### Project table of crystals of space group Fm-3m with band gaps

For this entry we calculated the band gaps of 12 crystals of space group Fm-3m, using PBEsol as implemented in PySCF. The atomic positions and cell shapes used here were obtained earlier with PBE. The mean atomic mass is not a calculated result. It follows directly from the formula.

```
crystal     mean atomic mass (u)  band gap (eV)
Rb2KScH6                   26.10           2.69
Mg2TaAlO6                  35.25           1.41
Ba2ScNbO6                  50.85           2.59
Rb2SnCl6                   55.82           2.40
Sr2SnPbO6                  59.71           0.00
Cs2LiLaCl6                 62.44           4.90
CsInCl3                    70.82           1.49
Ni3Ag                      70.99           0.00
Cs2PtCl6                   74.84           1.95
Rb2SnBr6                   85.45           1.16
K3ScI6                     92.37           2.26
K3LuI6                    105.37           3.04
```

Do not look for a trend between the mean atomic mass and the band gap here, because the table does not show one. A calculation like this cannot show whether each crystal can be made, and a few of them are known only on paper.